Calculated density of states near the Fermi level and work function for films with (11-20) faces

This table gives 9 films with (11-20) faces with their density of states near the Fermi level and work function, calculated in Quantum ESPRESSO with PBE.

```
crystal          crystal structure                     film  DOS within 0.2 eV of the Fermi level (states/eV per atom)  work function (eV)
Zr3Hf2Ga(11-20)                  –  10 Å, Ga at the surface                                                      1.272               3.594
Ni2SeS(11-20)                P-6m2                    3.6 Å                                                      1.017               4.843
HfWC(11-20)                      –   8 Å, Hf at the surface                                                      0.706               3.482
Mo5Ge2C3(11-20)                  –   7 Å, Ge at the surface                                                      0.636               4.641
HfWN2(11-20)                 P-6m2                    3.7 Å                                                      0.558               3.065
CaAlSi(11-20)                P-6m2                    6.3 Å                                                      0.530               4.004
Ga2SbP(11-20)                 R-3m                    7.4 Å                                                      0.402               4.249
NbN(11-20)                 WC type                   13.3 Å                                                      0.395               4.074
Al3NiPt(11-20)                   –   8 Å, Al at the surface                                                      0.347               4.683
```

The largest work function belongs to Ni2SeS(11-20) (4.843 eV), the smallest work function to HfWN2(11-20) (3.065 eV). Here density of states near the Fermi level says little about work function. Mean work function: 3.380 eV for the 3 crystals that contain hafnium, 4.416 eV for the others.